### Maximum shift of a host atom and density of states near the Fermi level of point defects in crystals that contain gallium

The table below gives maximum shift of a host atom and density of states near the Fermi level for 12 point defects in crystals that contain gallium. All values were obtained from PBEsol calculations carried out in VASP 6.6.1.

| crystal | crystal structure | defect | max. shift of a host atom (Å) | DOS within 0.4 eV of the Fermi level (states/eV per atom) |
|---|---|---|---|---|
| AlGaAsN | P3m1 | Al vacancy, cell of 35 atoms | 0.51 | 0.12 |
| GaBi | zinc blende | Bi interstitial, cell of 33 atoms | 2.38 | 0.17 |
| Ga2AsN | R3m | As vacancy, cell of 27 atoms | 0.47 | 0.11 |
| AlGaMo6 | Pm-3 | Mo-on-Al antisite, cell of 32 atoms | 0.02 | 0.53 |
| Al3Ga3PN5 | P3m1 | N vacancy (site 5 of 5), cell of 35 atoms | 0.09 | 0.16 |
| Al6Ga | C2/m | Ga-on-Al antisite (next to 10 Al and 2 Ga), cell of 35 atoms | 0.02 | 0.39 |
| LuGa3 | Cu3Au type | Lu-on-Ga antisite, cell of 32 atoms | 0.14 | 0.36 |
| Ga2InSb2As | P3m1 | As-on-Ga antisite (next to 4 Sb), cell of 24 atoms | 0.12 | 0.18 |
| AlGa2AsN2 | P3m1 | Al-on-Ga antisite (4-fold site), cell of 24 atoms | 0.04 | 0.17 |
| Ga2PN | R3m | Li interstitial, cell of 29 atoms | 0.20 | 0.09 |
| Zr2Ga | I4/mcm | Zr-on-Ga antisite, cell of 24 atoms | 0.06 | 0.92 |
| Ga2InSbN2 | Imm2 | Sb-on-In antisite, cell of 30 atoms | 0.09 | 0.18 |

In general, the maximum shift of a host atom is smaller where the density of states near the Fermi level is higher, with some exceptions. The Lu-on-Ga antisite in LuGa3 runs against this trend. Its density of states near the Fermi level is higher than that of the Al-on-Ga antisite in AlGa2AsN2 (0.36 states/eV per atom against 0.17 states/eV per atom), yet its maximum shift of a host atom is larger (0.14 Å against 0.04 Å). The values of the density of states near the Fermi level span a range between the Li interstitial in Ga2PN, at 0.09 states/eV per atom, and the Zr-on-Ga antisite in Zr2Ga, at 0.92 states/eV per atom.